Here are Fermi velocity and density of states near the Fermi level of 8 elemental crystals. Every number comes from a PBE calculation in Quantum ESPRESSO. All calculations use structures relaxed previously with PBEsol.

```
crystal,structure,mean Fermi velocity (×10⁵ m/s),DOS within 0.2 eV of the Fermi level (states/eV per atom)
Ge,I4_1/amd,13.7,0.4
Ag,hcp,12.5,0.3
Tl,hcp,12.5,0.4
Bi,hcp,12.4,0.6
W,bcc,8.2,0.4
Mo,bcc,8.0,0.6
Ta,bcc,6.1,1.3
Tc,hcp,5.2,1.0
```

Fermi velocity ranges from 5.2 ×10⁵ m/s for Tc to 13.7 ×10⁵ m/s for Ge. Crystals with a higher density of states near the Fermi level tend to have a lower Fermi velocity, though not without exceptions. Ge and Ag do not fit the tendency. The density of states near the Fermi level of Ge is higher (0.4 states/eV per atom against 0.3 states/eV per atom), while its Fermi velocity is higher (13.7 ×10⁵ m/s against 12.5 ×10⁵ m/s).